**Comparing maximum shift of a host atom, gap between filled and empty levels and defect formation energy across oxygen interstitials**

We used GPAW with PBE to calculate the maximum shift of a host atom, gap between filled and empty levels and defect formation energy of 11 oxygen interstitials. The table shows what came out.

```
crystal   crystal structure                                                                       defect  max. shift of a host atom (Å)  gap between filled and empty levels (eV)  defect formation energy (eV)
SiGe2                  P3m1                                             O interstitial, cell of 37 atoms                          0.531                                       0.0                         -2.03
In2CdSe4              P-42m                                             O interstitial, cell of 29 atoms                          0.536                                       0.9                         -0.14
BAs                   I-4m2    O interstitial, −0.8% biaxial strain in the (001) plane, cell of 33 atoms                          0.502                                       1.0                          0.07
AlIn3O6                  R3                                             O interstitial, cell of 41 atoms                          0.853                                       1.2                          2.09
SiGe5N8                R-3m                                             O interstitial, cell of 29 atoms                          0.632                                       1.3                          2.37
Ge3N4                  P31c                                             O interstitial, cell of 29 atoms                          0.469                                       1.4                          1.08
SiC                  P6_3mc  O interstitial, −0.75% biaxial strain in the (0001) plane, cell of 33 atoms                          0.466                                       1.6                          1.40
SiGe3O8                Cmmm                                             O interstitial, cell of 25 atoms                          0.685                                       1.8                          3.78
TeO2               P4_32_12                                             O interstitial, cell of 25 atoms                          0.317                                       2.1                          2.79
GeO2               P4_12_12                                             O interstitial, cell of 25 atoms                          0.842                                       2.2                          4.06
Al3InO6                  R3                                             O interstitial, cell of 41 atoms                          0.660                                       3.0                          2.69
```

Looking at the defect formation energy, the two ends are the O interstitial in GeO2 (4.06 eV) and the O interstitial in SiGe2 (-2.03 eV). Most of the time, the crystals whose defect formation energy is higher are also the ones whose gap between filled and empty levels is larger. This does not hold for the O interstitial in AlIn3O6 and the O interstitial in Ge3N4, though: the defect formation energy of the O interstitial in AlIn3O6 is higher (2.09 eV compared with 1.08 eV), yet its gap between filled and empty levels is smaller than that of the O interstitial in Ge3N4 (1.2 eV compared with 1.4 eV). The O interstitial in SiGe5N8 and the O interstitial in SiC also break the pattern: the O interstitial in SiGe5N8 has the higher defect formation energy (2.37 eV against 1.40 eV), yet its gap between filled and empty levels of 1.3 eV is smaller than the 1.6 eV of the O interstitial in SiC. We split the table into the 5 crystals that contain oxygen and the others. The mean defect formation energy is 3.08 eV for the first group and 0.46 eV for the second.